### Calculated mean nearest-neighbour distance and formation energy of crystals that contain zinc

This page gives calculated mean nearest-neighbour distance and formation energy for 7 crystals that contain zinc. The calculations were done in MACE 0.3.16 at the MACE-MPA-0 level. The mean atomic mass column is taken from the formula rather than from the calculations.

```
crystal             mean nearest-neighbour distance (Å)  mean atomic mass (u)  formation energy (eV/atom)
La2TiZnO6 (Fm-3m)                                2.1159                 48.71                     -3.0170
Mg3ZnS4 (P-6m2)                                  2.4517                 33.32                     -1.2043
Mg5ZnSe6 (Cmmm)                                  2.7329                 55.06                     -1.1078
Mg2ZnPt3 (R-3m)                                  2.6593                116.54                     -0.6660
ZnGeP2 (I-42d)                                   2.3633                 49.99                     -0.2182
ZnRuAs2 (R3m)                                    2.3958                 79.07                      0.0939
Zn2FeRu3Pb2 (I4mm)                               2.6628                113.03                      0.3468
```

The formation energy ranges from -3.0170 eV/atom for La2TiZnO6 up to 0.3468 eV/atom for Zn2FeRu3Pb2. On the whole, the formation energy and the mean atomic mass go up together: a higher formation energy tends to come with a higher mean atomic mass. ZnRuAs2 and Mg2ZnPt3 do not follow this. The formation energy of ZnRuAs2 is higher (0.0939 eV/atom versus -0.6660 eV/atom), but its mean atomic mass of 79.07 u is lower than the 116.54 u of Mg2ZnPt3.